### Computed maximum shift of a host atom and defect formation energy for a set of point defects in crystals that contain tellurium

Below are 18 point defects in crystals that contain tellurium with their maximum shift of a host atom and defect formation energy. All values were calculated with PBEsol using the unnamed plane-wave code.

```
crystal        crystal structure                                                                 defect  max. shift of a host atom (Å)  defect formation energy (eV)
ZrHf2Te2S4                     –                             Te-on-Hf antisite, sheet, cell of 36 atoms                           0.10                           4.3
Y4TeSe2                     R-3m                                           Se vacancy, cell of 27 atoms                           0.15                           4.3
La2BiTe                 I4_1/amd                                      La interstitial, cell of 33 atoms                           0.27                           3.7
Cd2TeSe                     C222  Cd vacancy, −3.6% biaxial strain in the (110) plane, cell of 31 atoms                           0.44                           2.4
Zn2CdHg2Te5                 Imm2                             Zn vacancy (site 1 of 2), cell of 29 atoms                           0.23                           2.1
Mg4CdTe4Se                  R-3m                   Te vacancy (next to 3 Cd and 3 Mg), cell of 29 atoms                           0.15                           2.1
In3Te4                     Fd-3m                      Te-on-In antisite (6-fold site), cell of 28 atoms                           0.08                           1.9
GeSnBi4Te4Se4                  –                      Te vacancy (site 4 of 4), sheet, cell of 27 atoms                           0.40                           1.8
Pb4TeS3                     Amm2                                           Te vacancy, cell of 31 atoms                           0.22                           1.7
ZnCd2Hg3Te3S3                 Cm                      Te-on-Hg antisite (site 1 of 2), cell of 36 atoms                           0.31                           1.7
NbTe2                       C2/m                             Te vacancy (site 2 of 3), cell of 26 atoms                           0.21                           1.5
Bi2Sb4Te9                      –                      Te vacancy (site 8 of 9), sheet, cell of 29 atoms                           0.35                           1.3
In2HgTe4                     I-4                                       H interstitial, cell of 36 atoms                           0.39                           1.3
Bi5SbTe8Se                     –               Bi-on-Te antisite (site 2 of 8), sheet, cell of 30 atoms                           0.11                           1.0
GeSb2Te4                    R-3m                   Te vacancy (next to 3 Ge and 3 Te), cell of 27 atoms                           0.15                           1.0
Y8SbAs3Te4                  R-3m                                    Sb-on-As antisite, cell of 32 atoms                           0.12                           1.0
CuAgHgGeTe4                  I-4                                           Ag vacancy, cell of 31 atoms                           0.25                           0.4
Cu2SiTe3                    Imm2                                    Cu-on-Si antisite, cell of 30 atoms                           0.08                           0.0
```

Sorting by maximum shift of a host atom gives no recognisable order in defect formation energy.